Point defects in crystals that contain tantalum: calculated maximum gap near the Fermi level, maximum atomic spin moment, distance to the site's neighbours and change in volume per atom

We calculated the maximum gap near the Fermi level, maximum atomic spin moment, distance to the site's neighbours and change in volume per atom of 8 point defects in crystals that contain tantalum with HSE06 in the unnamed plane-wave code, and the table collects the results.

| crystal | crystal structure | defect | max. gap near the Fermi level (eV) | max. spin moment of an atom (μB) | mean distance to neighbours (Å) | change in volume (%) |
|---|---|---|---|---|---|---|
| GdTaO4 | C2/c | P-doped, cell of 24 atoms | 1.44 | 7.0 | 2.44 | 4.78 |
| Ta2O5 | C2/c | 12.5% Ir | 1.55 | 1.0 | 1.95 | -0.83 |
| LaTaO4 | Cmc2_1 | Sn-doped, cell of 24 atoms | 3.04 | 0.8 | 2.05 | -0.11 |
| TaNO | C2/m | Pb-doped, cell of 48 atoms | 1.63 | 0.6 | 2.26 | 1.68 |
| YTaO4 | C2/c | 25% Mo | 2.23 | 0.6 | 1.86 | -0.20 |
| MgTa2O6 | P4_2/mnm | P-doped, cell of 36 atoms | 1.94 | 0.5 | 2.39 | 3.85 |
| ScTaO4 | P2/c | 12.5% Hf | 4.88 | 0.4 | 2.07 | 0.87 |
| LiTaO3 | R3c | 7.14% Te | 2.95 | 0.2 | 2.04 | 0.28 |

P-doped GdTaO4 has the largest distance to the site's neighbours in the table, 2.44 Å, and YTaO4 with 25% Mo the smallest, 1.86 Å. The distance to the site's neighbours and the change in volume per atom tend to rise together: a larger distance to the site's neighbours usually means a larger change in volume per atom. Ta2O5 with 12.5% Ir and YTaO4 with 25% Mo go against this tendency: Ta2O5 with 12.5% Ir has the larger distance to the site's neighbours (1.95 Å against 1.86 Å), yet its change in volume per atom, -0.83 %, is smaller than that of YTaO4 with 25% Mo, -0.20 %.